### Computed substitution energy, change in volume per atom and distance to the site's neighbours of phosphorus-doped crystals that contain oxygen

The table lists the substitution energy, change in volume per atom and distance to the site's neighbours of 11 phosphorus-doped crystals that contain oxygen, calculated with MACE-MPA-0 in MACE 0.3.16.

| crystal | crystal structure | defect | substitution energy (eV) | change in volume (%) | mean distance to neighbours (Å) |
|---|---|---|---|---|---|
| BaSrTi2O6 | Pmm2 | P-doped, cell of 30 atoms | 7.25 | 7.65 | 2.2930 |
| ZrO2 | P4_2/nmc | P-doped, cell of 24 atoms | 7.59 | 5.97 | 2.4575 |
| Al2O3 | R-3c | P-doped, cell of 40 atoms | 10.62 | 5.61 | 2.1736 |
| Ca3CdO4 | Cmmm | P-doped, cell of 32 atoms | 6.19 | 4.80 | 2.5996 |
| MgZn3O4 | Pm-3m | P-doped, cell of 32 atoms | 5.43 | 4.36 | 2.3293 |
| GaInO3 | P6_3/mmc | P-doped, cell of 30 atoms | 5.02 | 3.99 | 2.2162 |
| InCuO2 | R-3m | P-doped, cell of 28 atoms | 4.00 | 3.81 | 2.0269 |
| Ba4Zr3O10 | I4/mmm | P-doped, cell of 34 atoms | 5.34 | 2.99 | 2.5961 |
| YCuO2 | R-3m | P-doped, cell of 52 atoms | 5.99 | 1.40 | 2.0048 |
| Si2N2O | Cmc2_1 | P-doped, cell of 30 atoms | 6.32 | 1.38 | 2.1504 |
| RbTlO | P4/nmm | P-doped, cell of 24 atoms | 3.95 | -5.89 | 2.7574 |

On the whole, the change in volume per atom increases with the substitution energy, though the trend admits exceptions. P-doped Si2N2O has a higher substitution energy than P-doped GaInO3 (6.32 eV against 5.02 eV), yet its change in volume per atom is smaller, at 1.38 % against 3.99 %. Likewise, P-doped Al2O3 and P-doped BaSrTi2O6 do not follow the pattern. With 10.62 eV, P-doped Al2O3 has the higher substitution energy of the two, compared with 7.25 eV for P-doped BaSrTi2O6, yet the change in volume per atom of P-doped Al2O3 (5.61 %) is smaller than that of P-doped BaSrTi2O6 (7.65 %). The substitution energy hardly distinguishes P-doped InCuO2 from P-doped RbTlO, at 4.00 eV and 3.95 eV, whereas the change in volume per atom differs clearly: 3.81 % against -5.89 %.

Defect energies are stated for neutral defects, with atoms exchanged against the pure elements.